This table summarises the Debye temperature and Poisson's ratio of 11 crystals of two elements. The values are not measured but were calculated with PBE in CP2K.

| crystal | elastic Debye temperature (K) | Poisson's ratio |
|---|---|---|
| Ag2O (Pn-3m) | 104 | 0.468 |
| InN (zinc blende) | 367 | 0.313 |
| SnS (rock salt) | 285 | 0.251 |
| RhRu (P4/mmm) | 529 | 0.240 |
| TaSi2 (I4/mmm) | 535 | 0.188 |
| CdO (zinc blende) | 222 | 0.408 |
| ScH2 (fluorite) | 774 | 0.227 |
| SnO2 (Pa-3) | 531 | 0.265 |
| NbN (I4_1md) | 797 | 0.202 |
| NbRe2 (I4/mmm) | 371 | 0.311 |
| Ti3Hg (Cu3Au type) | 314 | 0.316 |

- The Poisson's ratio is highest for Ag2O, at 0.468, and lowest for TaSi2, at 0.188.
- The table shows a broad inverse tendency: where the Poisson's ratio is higher, the Debye temperature is usually lower.
- One departure concerns InN and SnS. With a Poisson's ratio of 0.313, InN exceeds SnS (0.251), while its Debye temperature, at 367 K, is higher than that of SnS, at 285 K.
- Separating out the 3 crystals that contain oxygen gives a mean Poisson's ratio of 0.380 for this group and 0.256 for the others.